### Computed density and density of states near the Fermi level of crystals of space group I4/mmm

The table lists the density and density of states near the Fermi level of 11 crystals of space group I4/mmm, which we calculate with PBE in Quantum ESPRESSO.

| crystal | density (g/cm³) | DOS within 0.2 eV of the Fermi level (states/eV per atom) |
|---|---|---|
| AsP4 | 3.7 | 0.37 |
| YNi2P2C | 5.7 | 0.51 |
| La2CoO4 | 7.0 | 0.43 |
| VNi3 | 8.4 | 0.70 |
| LaAu2Si2 | 9.9 | 0.28 |
| VPd3 | 10.5 | 0.85 |
| Ta3NbRu4 | 13.5 | 0.87 |
| PtRu4 | 14.0 | 0.98 |
| TiW2 | 14.3 | 0.98 |
| Cu3Pt2 | 14.4 | 0.63 |
| VPt3 | 17.7 | 0.93 |

The table places VPt3 at the top in density, with 17.7 g/cm³, and AsP4 at the bottom, with 3.7 g/cm³. Where the density of states near the Fermi level is higher, the density is usually higher too. One exception involves YNi2P2C and LaAu2Si2. The density of states near the Fermi level of YNi2P2C is higher (0.51 states/eV per atom against 0.28 states/eV per atom), but its density is lower (5.7 g/cm³ against 9.9 g/cm³). Another exception involves Ta3NbRu4 and Cu3Pt2. Although the density of states near the Fermi level of Ta3NbRu4 is higher (0.87 states/eV per atom against 0.63 states/eV per atom), the density of Ta3NbRu4 is lower than that of Cu3Pt2 (13.5 g/cm³ against 14.4 g/cm³). The 3 crystals that contain platinum have a mean density of 15.4 g/cm³, the others one of 9.1 g/cm³. The series VNi3 8.4 g/cm³, VPd3 10.5 g/cm³, VPt3 17.7 g/cm³ shows a steady rise in the density as the element changes down its group.